Calculated density, mean nearest-neighbour distance, shear modulus and bulk modulus of crystals that contain zirconium

The table below lists the density, mean nearest-neighbour distance, shear modulus and bulk modulus of 13 crystals that contain zirconium, as calculated with MACE-MPA-0 in MACE 0.3.16.

| crystal | density (g/cm³) | mean nearest-neighbour distance (Å) | shear modulus (GPa) | bulk modulus (GPa) |
|---|---|---|---|---|
| ZrHf3C3O (Pmmm) | 11.305 | 2.29 | 162.03 | 261 |
| ZrCu2Hg (Heusler) | 10.512 | 2.78 | 48.42 | 120 |
| Zr2Co3Os (R-3m) | 10.376 | 2.64 | 60.68 | 189 |
| ZrTaSi (Pnma) | 9.306 | 2.67 | 99.06 | 163 |
| Zr2HfN3 (P2_1/m) | 9.256 | 2.26 | 130.07 | 257 |
| ZrTa2NbSi3Ge (Pm) | 8.695 | 2.57 | 65.04 | 144 |
| ZrGaCo2 (Heusler) | 8.350 | 2.62 | 75.53 | 176 |
| ZrNb5C6 (C2/m) | 7.444 | 2.25 | 178.29 | 320 |
| Zr3CN (R32) | 6.610 | 2.29 | 94.53 | 186 |
| SrZr2PbO6 (Fm-3m) | 6.410 | 2.28 | 81.75 | 159 |
| ZrHfNb2Si8 (Imm2) | 5.984 | 2.55 | 95.92 | 158 |
| Zr3Al2MoN2 (P3m1) | 5.981 | 2.38 | 70.50 | 137 |
| BaSrZrTiO6 (Pmm2) | 5.413 | 2.12 | 71.84 | 126 |

Crystals with a higher bulk modulus tend to have a higher shear modulus as well, although the relation is not strict. One departure from the trend concerns Zr2Co3Os and ZrHfNb2Si8. With a bulk modulus of 189 GPa, Zr2Co3Os lies above ZrHfNb2Si8 at 158 GPa, but its shear modulus, 60.68 GPa, is lower than that of ZrHfNb2Si8, 95.92 GPa. Of the crystals in the table, ZrNb5C6 has the highest shear modulus, at 178.29 GPa, and ZrCu2Hg the lowest, at 48.42 GPa. Averaged over the 3 crystals that contain carbon, the shear modulus is 144.95 GPa. For the remaining crystals the mean is 79.88 GPa.